## Crystals of the CsCl type: densities

The following table reports calculated densities for 8 crystals of the CsCl type. The calculations were made with PBE+SOC, and VASP 6.6.1 was used throughout. It should be understood that the mean atomic mass follows from the formula and is not a calculated result.

```
crystal,density (g/cm³),mean atomic mass (u)
RbBr,3.71,83
ZnAs,6.56,70
TlCl,6.73,120
KBr,2.99,60
RbIr,7.94,139
ZnAu,13.49,131
CsBr,4.18,106
CsI,4.24,130
```

Of the crystals in the table, ZnAu has the highest density, at 13.49 g/cm³, and KBr the lowest, at 2.99 g/cm³. The density generally increases with the mean atomic mass. Where the mean atomic mass is higher, the density is for the most part higher too. The tendency does not hold for CsBr and ZnAs. With a mean atomic mass of 106 u, CsBr lies above ZnAs at 70 u, yet the density of CsBr is lower, with 4.18 g/cm³ against 6.56 g/cm³. Although its atoms are heavier, CsBr is the less dense of the two, because they take up more room: 42.3 Å³ per atom against 17.8 Å³ for ZnAs. A similar mean atomic mass, 131 u for ZnAu and 130 u for CsI, is accompanied here by a distinct difference in density, 13.49 g/cm³ as compared with 4.24 g/cm³.